## Indium-doped crystals that contain oxygen: distance to the site's neighbours and change in volume per atom

For 18 indium-doped crystals that contain oxygen, the table reports the distance to the site's neighbours and change in volume per atom, computed at the SevenNet-l3i5 level in SevenNet.

```
crystal    crystal structure                                                                 defect  mean distance to neighbours (Å)  change in volume (%)
Si2SnO6                   C2                                             In-doped, cell of 36 atoms                            2.050                  0.52
BaLa2PdO5             P4/mbm                                             In-doped, cell of 36 atoms                            2.080                  1.36
MgZnO2                    Cm  In-doped, −1.5% biaxial strain in the (10-10) plane, cell of 36 atoms                            2.088                  1.23
SiGe3O8                   P2                                             In-doped, cell of 24 atoms                            2.124                  5.66
SrZrO3      cubic perovskite                                             In-doped, cell of 40 atoms                            2.139                  0.43
Mg2ZnO3                P-6m2                                             In-doped, cell of 48 atoms                            2.150                  1.74
GeSn3O8                 P2/m                                             In-doped, cell of 24 atoms                            2.155                  1.41
Cd2GeSnO6                 R3                                             In-doped, cell of 40 atoms                            2.156                  4.08
MgCoGeO4                Imma                                             In-doped, cell of 28 atoms                            2.161                  3.56
BaSnO3      cubic perovskite                                             In-doped, cell of 40 atoms                            2.164                  1.01
Ba2TaSnO6             P4/mmm                                             In-doped, cell of 40 atoms                            2.177                 -0.33
SnSe2O6                 Pa-3                                             In-doped, cell of 36 atoms                            2.181                  0.79
ScAlO3                   R32                                             In-doped, cell of 40 atoms                            2.186                  0.64
Hf2NbRuO8               Cmm2                                             In-doped, cell of 24 atoms                            2.188                  0.47
Mg3ZnO4                 C2/m                                             In-doped, cell of 32 atoms                            2.221                  3.51
Bi2SeO2               I4/mmm                                             In-doped, cell of 25 atoms                            2.307                 -1.32
ZrTiPb2O6               Pmm2                                             In-doped, cell of 30 atoms                            2.311                  1.87
BaCaW2O8                 I-4                                             In-doped, cell of 48 atoms                            2.666                  1.03
```

The change in volume per atom ranges from -1.32 % for In-doped Bi2SeO2 to 5.66 % for In-doped SiGe3O8. These data do not suggest a clear dependence of the distance to the site's neighbours on the change in volume per atom. Separating the 4 crystals that contain germanium from the others gives mean values of the change in volume per atom of 3.68 % and 0.93 %, respectively.